# Table of lattice parameter a and density: crystals with the wurtzite structure

For 11 crystals with the wurtzite structure, the table shows lattice parameter a and density. These are results of SevenNet-l3i5+D3(BJ) calculations run in SevenNet. Mean atomic mass is taken from the formula rather than calculated.

| crystal | a (Å) | density (g/cm³) | mean atomic mass (u) |
|---|---|---|---|
| CuH | 2.84 | 7.033 | 32.3 |
| SnC | 3.55 | 6.844 | 65.4 |
| InN | 3.56 | 6.775 | 64.4 |
| GaN | 3.19 | 6.048 | 41.9 |
| InAs | 4.32 | 5.524 | 94.9 |
| ZnS | 3.80 | 4.145 | 48.7 |
| GaP | 3.84 | 4.138 | 50.3 |
| BN | 2.54 | 3.506 | 12.4 |
| AlN | 3.11 | 3.270 | 20.5 |
| BeO | 2.68 | 3.045 | 12.5 |
| AlP | 3.85 | 2.374 | 29.0 |

The mean atomic mass and the lattice parameter a broadly rise together in this table. SnC and AlP are an exception. The mean atomic mass of SnC, 65.4 u, exceeds that of AlP, 29.0 u, yet the lattice parameter a of SnC is smaller: 3.55 Å against 3.85 Å.

BN 2.54 Å, AlN 3.11 Å, GaN 3.19 Å, InN 3.56 Å: with one element going down the group, the lattice parameter a increases each time. Of the crystals listed, InAs has the largest lattice parameter a (4.32 Å). The smallest belongs to BN (2.54 Å).